We calculated the ionisation energy, electron affinity and band gap of 6 films that contain magnesium with vdW-DF2, using SIESTA, and list them in the table. The geometries were taken from an earlier relaxation with PBEsol, a method different from the one used here.

```
crystal         crystal structure                     film  ionisation energy (eV)  electron affinity (eV)  band gap (eV)
Mg5ZnO6(100)                 C2/m                   12.7 Å                     5.3                   1.793          3.513
MgSiO3(100)                     –  10 Å, Si at the surface                     6.8                   3.600          3.184
Mg2TiSiO6(100)                  –  10 Å, Ti at the surface                     7.0                   3.998          3.031
Mg2SiGeO6(100)                  –  10 Å, Ge at the surface                     7.0                   4.398          2.577
Mg2SiSnO6(100)                  –  10 Å, Sn at the surface                     6.7                   4.374          2.333
MgGeO3(001)                  C2/c                    7.6 Å                     6.7                   5.101          1.635
```

The band gap ranges from 1.635 eV for MgGeO3(001) up to 3.513 eV for Mg5ZnO6(100). Crystals with a larger band gap tend to have a smaller electron affinity. One exception is Mg2SiGeO6(100), which has a larger band gap than Mg2SiSnO6(100) (2.577 eV against 2.333 eV) but a larger electron affinity (4.398 eV against 4.374 eV).